## Calculated volume per atom and density for a set of crystals that contain lithium

For 13 crystals that contain lithium, the volume per atom and density listed in the table are results of calculations carried out with VASP at the PBE level. Unlike the other entries, the mean atomic mass is taken from the formula rather than from the calculations.

```
crystal  structure  volume per atom (Å³)  mean atomic mass (u)  density (g/cm³)
LiBH4       P4/mmm                  6.53                  3.63              0.9
Li4Si         Cmmm                 18.05                 11.17              1.0
Li3Br           Pm                 28.54                 25.18              1.5
LiSi2N2       Pmmm                 18.25                 18.22              1.7
LiSc4        Pm-3m                 28.69                 37.35              2.2
Sr4LiS2       R-3m                 41.23                 60.22              2.4
Li4TmGe       P2/m                 19.76                 44.89              3.8
LiSe4           P1                 22.93                 64.56              4.7
Li4TaO        Cmmm                 11.99                 37.45              5.2
LiAs5     P6_3/mcm                 19.76                 63.59              5.3
Li4PtSb     P4/mmm                 16.39                 57.43              5.8
LiRe3        Fm-3m                 14.04                141.39             16.7
LiRe3     P6_3/mmc                 13.94                141.39             16.8
```

- At one end of the range of densities stands LiRe3 (P6_3/mmc) with 16.8 g/cm³, at the other LiBH4 with 0.9 g/cm³.
- The data suggest that the mean atomic mass is generally higher in crystals whose density is higher.
- One pair that goes against it is Li4TaO and Sr4LiS2. Although Li4TaO has the higher density, 5.2 g/cm³ compared with 2.4 g/cm³, its mean atomic mass of 37.45 u is lower than the 60.22 u of Sr4LiS2.
- The heavier atoms of Sr4LiS2 are more than offset by the larger space each occupies, 41.23 Å³ compared with 11.99 Å³ for Li4TaO, and this is why Sr4LiS2 is the less dense of the two.